Crystals that contain tungsten: densities of states near the Fermi level

This table holds calculated values for 15 crystals that contain tungsten. It gives their densities of states near the Fermi level. PBE in FLEUR was used. Relaxation of the structures was done earlier, with PBEsol. Note on the mean atomic mass: it is taken from the formula. It was not calculated.

| crystal | structure | mean atomic mass (u) | DOS within 0.2 eV of the Fermi level (states/eV per atom) |
|---|---|---|---|
| Zr4WC5 | R-3m | 60.9 | 0.23 |
| WO2 | P4_2/mnm | 71.9 | 0.25 |
| WSi2 | Fddd | 80.0 | 0.28 |
| TaWGe4 | P4/mmm | 109.2 | 0.29 |
| ZrWN | P3m1 | 96.4 | 0.31 |
| WP | WC type | 107.4 | 0.38 |
| TaWC2 | P-6m2 | 97.2 | 0.41 |
| Ti2WCN2 | P3m1 | 53.3 | 0.45 |
| W2N | I4_1/amd | 127.2 | 0.56 |
| TiW4 | Fmmm | 156.6 | 0.68 |
| Re2W3 | R-3m | 184.8 | 0.70 |
| TaWSi | Ima2 | 131.0 | 0.72 |
| NbWBr2N2 | P-6m2 | 77.4 | 0.74 |
| PtIrW6 | P4/mmm | 186.3 | 0.84 |
| AgW4 | I4/mmm | 168.6 | 0.89 |

The density of states near the Fermi level and the mean atomic mass tend to rise together. A higher density of states near the Fermi level mostly goes with a higher mean atomic mass. One exception is NbWBr2N2. It has a higher density of states near the Fermi level than TaWGe4 (0.74 states/eV per atom against 0.29 states/eV per atom), but a lower mean atomic mass (77.4 u against 109.2 u). The largest value of the density of states near the Fermi level is 0.89 states/eV per atom, for AgW4. The smallest is 0.23 states/eV per atom, for Zr4WC5.